# Crystals that contain platinum compared by volume per atom and density

Here we collect calculated volume per atom and density for 11 crystals that contain platinum. The calculations used PBE and were run in VASP 6.6.1. The mean atomic mass is included for reference. It is fixed by the formula, not computed.

| crystal | structure | volume per atom (Å³) | density (g/cm³) | mean atomic mass (u) |
|---|---|---|---|---|
| PtPbBr6 | R-3m | 42.017 | 4.356 | 110 |
| SrPd4Pt | Cmmm | 19.036 | 10.299 | 118 |
| CaZrPt6 | P4/mmm | 16.853 | 16.033 | 163 |
| Pt2P | P4/nmm | 15.805 | 14.749 | 140 |
| NiPtRu2Ge4 | Pm | 15.161 | 10.220 | 93 |
| Ni2Pt2IrSi4 | P3m1 | 15.151 | 9.889 | 90 |
| TiCu2Pt | F-43m | 14.091 | 10.902 | 93 |
| Al3NiPtRu | P4mm | 13.453 | 8.965 | 73 |
| MgPt6PbO8 | Pm-3 | 12.514 | 12.689 | 96 |
| PtRhO4 | Pmmm | 10.962 | 9.139 | 60 |
| Co4NiPdPt2O8 | C2/m | 10.329 | 9.234 | 57 |

The mean atomic mass and the volume per atom tend to go together in this table: a higher mean atomic mass usually comes with a larger volume per atom. The trend does not hold for MgPt6PbO8 and Ni2Pt2IrSi4. The mean atomic mass is 96 u for MgPt6PbO8 and 90 u for Ni2Pt2IrSi4, while the volume per atom is 12.514 Å³ and 15.151 Å³ respectively, so the volume per atom of MgPt6PbO8 is smaller. Another exception is found for CaZrPt6 and PtPbBr6. With 163 u, CaZrPt6 has a higher mean atomic mass than PtPbBr6 with 110 u, while the volume per atom of CaZrPt6 (16.853 Å³) is smaller than that of PtPbBr6 (42.017 Å³). The 3 crystals that contain oxygen have a mean volume per atom of 11.268 Å³, compared with 18.946 Å³ for the others.